In this section I turn to 12 films with (11-20) faces. Their work function and surface energy, as listed below, come from calculations with PBE that I carried out in CP2K 2026.2.

| crystal | crystal structure | film | work function (eV) | surface energy (J/m²) |
|---|---|---|---|---|
| SiGeC(11-20) | P3m1 | 6.7 Å | 4.35 | 0.8 |
| Ti2BrN(11-20) | P-6m2 | 4.6 Å | 3.39 | 0.5 |
| GaSe(11-20) | NiAs type | 3.8 Å | 4.51 | 0.1 |
| Al4CoRu(11-20) | R-3m | 8.1 Å | 4.36 | 1.5 |
| TiNbCN(11-20) | R3m | 4.6 Å | 3.82 | 2.9 |
| Y2C(11-20) | R-3m | 9.0 Å | 2.70 | 1.3 |
| TiCu(11-20) | WC type | 5.4 Å | 3.28 | 1.5 |
| Al3NiCu(11-20) | P3m1 | 6.2 Å | 4.50 | 1.4 |
| Ru(11-20) | hcp | 5.4 Å | 4.65 | 3.4 |
| TiTaAlC(11-20) | P-3m1 | 4.6 Å | 3.75 | 2.6 |
| MoP(11-20) | WC type | 8.1 Å | 4.66 | 2.4 |
| Ta2Nb2CN3(11-20) | P3m1 | 7.5 Å | 4.30 | 2.9 |

Of the crystals in the table, MoP(11-20) has the largest work function, 4.66 eV, and Y2C(11-20) the smallest, 2.70 eV. The surface energy gives little indication of the work function here. The two do not appear to be related in any clear way.